Comparing electron affinity, ionisation energy, surface energy and band gap across films with (11-20) faces

For 14 films with (11-20) faces, we worked out the electron affinity, ionisation energy, surface energy and band gap. The method was PBE, and the program was VASP 6.6.1. The table shows the values.

| crystal | crystal structure | film | electron affinity (eV) | ionisation energy (eV) | surface energy (J/m²) | band gap (eV) |
|---|---|---|---|---|---|---|
| AlN(11-20) | wurtzite | 6.3 Å | 3.064 | 5.827 | 2.2 | 2.8 |
| MgZrO3(11-20) | R3c | 10.7 Å | 2.825 | 6.558 | 1.4 | 3.7 |
| ZnO(11-20) | wurtzite | 9.9 Å | 4.880 | 6.107 | 0.9 | 1.2 |
| Al5As4P(11-20) | R3m | 6.0 Å | 5.044 | 5.393 | 0.8 | 0.3 |
| Zn3GeO4(11-20) | R3m | 6.8 Å | 4.491 | 5.282 | 0.5 | 0.8 |
| CaGa2Sb2(11-20) | R-3m | 4.4 Å | 3.439 | 4.276 | 0.5 | 0.8 |
| BaAg2S2(11-20) | P-3m1 | 6.6 Å | 2.857 | 4.016 | 0.4 | 1.2 |
| Zn3CdS4(11-20) | P3m1 | 5.9 Å | 3.786 | 6.143 | 0.4 | 2.4 |
| ZnHgO2(11-20) | P3m1 | 5.1 Å | 4.630 | 6.071 | 0.4 | 1.4 |
| AlInBi2(11-20) | R-3m | 4.3 Å | 4.146 | 4.313 | 0.3 | 0.2 |
| MgHg4S5(11-20) | R3m | 6.3 Å | 4.536 | 5.696 | 0.3 | 1.2 |
| Pb2TeSe(11-20) | R-3m | 9.0 Å | 3.742 | 4.789 | 0.2 | 1.0 |
| Na3I2Cl(11-20) | P-3m1 | 6.6 Å | 2.471 | 5.545 | 0.2 | 3.1 |
| ZnHg4Se5(11-20) | R3m | 8.7 Å | 4.705 | 5.449 | 0.1 | 0.7 |

MgZrO3(11-20) has the largest band gap in the table, at 3.7 eV. AlInBi2(11-20) has the smallest band gap, at 0.2 eV. There is a trend in the table. Crystals with a higher ionisation energy tend to have a larger band gap.

Al5As4P(11-20) and BaAg2S2(11-20) go against this trend. The ionisation energy of Al5As4P(11-20) is higher (5.393 eV against 4.016 eV). But its band gap is smaller (0.3 eV against 1.2 eV). The same happens with ZnO(11-20) and Na3I2Cl(11-20). ZnO(11-20) has a higher ionisation energy than Na3I2Cl(11-20), 6.107 eV compared with 5.545 eV. Its band gap is smaller, though: 1.2 eV compared with 3.1 eV. Na3I2Cl(11-20) and ZnHg4Se5(11-20) have almost the same ionisation energy, 5.545 eV and 5.449 eV. But their band gap is clearly different: 3.1 eV for Na3I2Cl(11-20) and 0.7 eV for ZnHg4Se5(11-20).